Using VASP and rSCAN, the degree of spin polarisation near the Fermi level, net spin moment per atom, volume per atom and Fermi velocity were calculated for 6 crystals that contain manganese, as listed in the table below.

```
crystal  structure  degree of spin polarisation (%)  net moment per atom (μB)  volume per atom (Å³)  mean Fermi velocity (×10⁵ m/s)
MnCo2Sn    Heusler                             27.3                     1.293                13.114                            5.16
MnInCo2    Heusler                             56.9                     1.431                13.443                            2.92
MnNi2Sb    Heusler                             15.4                     1.073                13.635                            4.87
MnCo2Pb    Heusler                             13.7                     1.359                13.886                            4.29
MnPd2Sb    Heusler                              9.8                     1.123                16.657                            6.67
MnAu2       I4/mmm                             13.4                     1.404                16.739                            8.67
```

- A higher degree of spin polarisation near the Fermi level tends to come with a smaller volume per atom in this table.
- It does not hold for MnInCo2 and MnCo2Sn. Here the crystal with the higher degree of spin polarisation near the Fermi level, MnInCo2 (56.9 % against 27.3 %), is also the one whose volume per atom is larger (13.443 Å³ against 13.114 Å³).
- Splitting the table helps here: 3 crystals contain cobalt, with a mean volume per atom of 13.481 Å³, against 15.677 Å³ for the others.
- Of all the crystals listed, MnAu2 comes out with the largest volume per atom (16.739 Å³), while MnCo2Sn has the smallest (13.114 Å³).